# Computed values of formation energy, mean nearest-neighbour distance and density for crystals that contain antimony

The following table holds calculated formation energy, mean nearest-neighbour distance and density for 12 crystals that contain antimony. The calculations used PBE and were run in the unnamed plane-wave code. Unlike the other columns, the mean atomic mass is taken from the formula, not from the calculations.

```
crystal       structure  formation energy (eV/atom)  mean nearest-neighbour distance (Å)  mean atomic mass (u)  density (g/cm³)
LaCrSb3            Pbcm                     -0.4927                                2.921                111.24            7.120
SrCaCd4Sb4         C2/m                     -0.4888                                2.987                106.44            5.800
MgScBiSb         P4/nmm                     -0.3969                                3.062                100.00            6.514
Y4Sb2Se3          P-43m                     -1.0034                                2.897                 92.90            4.214
Sr4Sn2BiSbP4       I4mm                     -0.7220                                2.693                 86.88            4.884
Al2In2BiSbP2         Pc                     -0.0967                                2.581                 84.54            5.154
Al2Ga2SbAs3        Fmm2                     -0.3372                                2.509                 67.49            4.462
Li2Sb2Se3S           Pm                     -0.6169                                2.623                 65.80            4.515
Al5Sb2As3           R3m                     -0.3264                                2.523                 60.32            3.841
Li2GaSb         Heusler                     -0.4081                                2.923                 51.34            4.435
BaNbSbO6           P312                     -2.3283                                2.094                 49.78            5.096
ScCd2SbO6         Fm-3m                     -1.5617                                2.150                 48.75            6.246
```

The mean atomic mass and the mean nearest-neighbour distance mostly rise together: crystals with a higher mean atomic mass usually show a larger mean nearest-neighbour distance. The tendency does not hold for Al2In2BiSbP2 and Li2GaSb. Although Al2In2BiSbP2 has a higher mean atomic mass (84.54 u, compared with 51.34 u), its mean nearest-neighbour distance is smaller: 2.581 Å against 2.923 Å.

With PBE, calculated volumes are usually slightly too large and calculated densities slightly too small.